Crystals that contain carbon: calculated mean nearest-neighbour distance and density

We used VASP with PBEsol to calculate the mean nearest-neighbour distance and density of 10 crystals that contain carbon, and the table summarizes what came out.

```
crystal            mean nearest-neighbour distance (Å)  density (g/cm³)
Ta3Nb2C5 (C2/m)                                  2.214           11.925
NbRu4MoC6 (P-6m2)                                2.140            9.242
TiNb4CN4 (C2/m)                                  2.147            7.794
NbSnC2 (P-3m1)                                   2.104            6.829
GeSn3C2 (I-4m2)                                  2.289            6.409
SiGeSnC3 (Cm)                                    1.946            5.582
Ge5C (I-4m2)                                     2.264            5.530
Ti4CN3 (P4/mmm)                                  2.104            5.394
Ti3C2 (P-3m1)                                    2.086            4.729
LiC (WC type)                                    2.157            2.014
```

The largest mean nearest-neighbour distance in the table belongs to GeSn3C2, at 2.289 Å, while SiGeSnC3 has the smallest, at 1.946 Å. No consistent trend links the density to the mean nearest-neighbour distance in these data.